Using UPET and the PET-MAD-S 1.6 method, we computed the volume per atom and density for 19 crystals of space group P3m1, and the table gathers them in one place. Unlike the other columns, the mean atomic mass requires no calculation of the crystal. The formula alone fixes it.

```
crystal       volume per atom (Å³)  density (g/cm³)  mean atomic mass (u)
NbSi7C8                     10.827             3.70                  24.1
Y3Al2BN6                    13.696             4.20                  34.6
AlGa3P2N2                   15.586             4.34                  40.8
Ga2InP3                     22.034             4.36                  57.9
MgCd2Se3                    27.984             4.81                  81.0
MgZn2Te3                    30.143             4.94                  89.6
AlInAsN                     18.806             5.09                  57.7
MgZnHg2S4                   23.545             5.46                  77.4
GaIn3Sb4                    33.487             5.59                 112.7
Ga3Sb2N                     22.877             5.65                  77.8
TiNb3Al2C2                  14.325             5.86                  50.6
ZnGeN2                      11.525             5.98                  41.5
AlGa2In3AsN5                14.972             6.06                  54.7
SnC                         16.086             6.75                  65.4
Hg2PCl                      28.412             6.83                 116.9
Ta2GeSnC2                   17.052             9.37                  96.2
NbWSiC                      13.137            10.01                  79.2
InAg9SnBi                   19.430            10.07                 117.8
AgAuPd2Sn                   19.004            11.12                 127.3
```

- No crystal here exceeds GaIn3Sb4 in volume per atom, which reaches 33.487 Å³, and none falls below NbSi7C8, at 10.827 Å³.
- As a rule of thumb, the mean atomic mass follows the volume per atom here. A crystal whose volume per atom is larger mostly has a mean atomic mass that is higher.
- Compare MgCd2Se3 and AgAuPd2Sn: the volume per atom is larger for MgCd2Se3 (27.984 Å³, against 19.004 Å³), while the mean atomic mass is lower (81.0 u, against 127.3 u).
- On average, the volume per atom is 27.224 Å³ for the 3 crystals that contain magnesium and 18.203 Å³ for the remaining ones.